Computed maximum atomic spin moment and work function across films with (110) faces

Calculations with WC, carried out in SIESTA 5.4.2, give the maximum atomic spin moment and work function of the 16 films with (110) faces listed below. Relaxed structures were taken from a prior step with PBEsol.

\begin{tabular}{lrrrr}
\hline
crystal & crystal structure & film & max. spin moment of an atom (μB) & work function (eV) \\
\hline
MnNi(110) & CsCl type & 8.1 Å & 3.76 & 4.50 \\
FePt(110) & P4/mmm & 11.4 Å & 3.17 & 4.85 \\
Fe2Ni3Pt(110) & P4/mmm & 5.4 Å & 3.09 & 4.63 \\
FeNi2(110) & I4/mmm & 7.0 Å & 3.09 & 4.50 \\
Fe2NiPt(110) & Pmmm & 4.2 Å & 2.92 & 4.97 \\
AlFeCo2(110) & Heusler & 8.0 Å & 2.77 & 4.65 \\
Fe3Si(110) & Fm-3m & 5.9 Å & 2.64 & 4.67 \\
CrN(110) & rock salt & 4.3 Å & 2.46 & 4.54 \\
CoNiPd2(110) & Pmm2 & 8.5 Å & 2.04 & 5.00 \\
CoNi(110) & P4/mmm & 5.1 Å & 1.91 & 4.67 \\
V2FeRu(110) & P4/mmm & 4.1 Å & 0.85 & 4.35 \\
NiPt(110) & P4/mmm & 7.6 Å & 0.79 & 5.26 \\
Ni3Pd(110) & Pmmm & 4.1 Å & 0.78 & 5.01 \\
NiCu(110) & C2/m & 4.7 Å & 0.54 & 4.26 \\
VAlCo2(110) & Heusler & 6.0 Å & 0.22 & 4.55 \\
CrAlCo2(110) & Heusler & 4.0 Å & 0.00 & 4.75 \\
\hline
\end{tabular}

- The work function spans from 4.26 eV for NiCu(110) up to 5.26 eV for NiPt(110).
- No clear relation between work function and maximum atomic spin moment appears in this table.
- Close in work function (4.54 eV and 4.55 eV), the crystals CrN(110) and VAlCo2(110) are far apart in maximum atomic spin moment, at 2.46 μB and 0.22 μB.
- Taken on their own, the 4 crystals that contain platinum give a mean work function of 4.93 eV, against 4.62 eV for the rest.